Table of minimum direct gaps for crystals with the fluorite structure that contain fluorine

This table covers 6 crystals with the fluorite structure that contain fluorine. Listed are minimum direct gaps, calculated at the HSE06@PBE level with GPAW 26.7.0. The calculations used structures previously relaxed with r2SCAN. Mean atomic mass comes directly from the chemical formula, not from the calculations.

```json
[
  {"crystal": "BeF2", "minimum direct gap (eV)": 9.8, "mean atomic mass (u)": 15.7},
  {"crystal": "CaF2", "minimum direct gap (eV)": 9.7, "mean atomic mass (u)": 26.0},
  {"crystal": "SrF2", "minimum direct gap (eV)": 9.1, "mean atomic mass (u)": 41.9},
  {"crystal": "ZnF2", "minimum direct gap (eV)": 6.8, "mean atomic mass (u)": 34.5},
  {"crystal": "CdF2", "minimum direct gap (eV)": 5.6, "mean atomic mass (u)": 50.1},
  {"crystal": "HgF2", "minimum direct gap (eV)": 3.0, "mean atomic mass (u)": 79.5}
]
```

Minimum direct gap is largest for BeF2 (9.8 eV) and smallest for HgF2 (3.0 eV). Mean atomic mass generally runs against minimum direct gap: crystals whose minimum direct gap is larger mostly have a lower mean atomic mass. The tendency does not hold for SrF2 and ZnF2. With minimum direct gap values of 9.1 eV and 6.8 eV, the mean atomic mass of SrF2 is higher: 41.9 u against 34.5 u. Replacing one element by the next heavier one in its group lowers minimum direct gap each time: ZnF2 6.8 eV, CdF2 5.6 eV, HgF2 3.0 eV.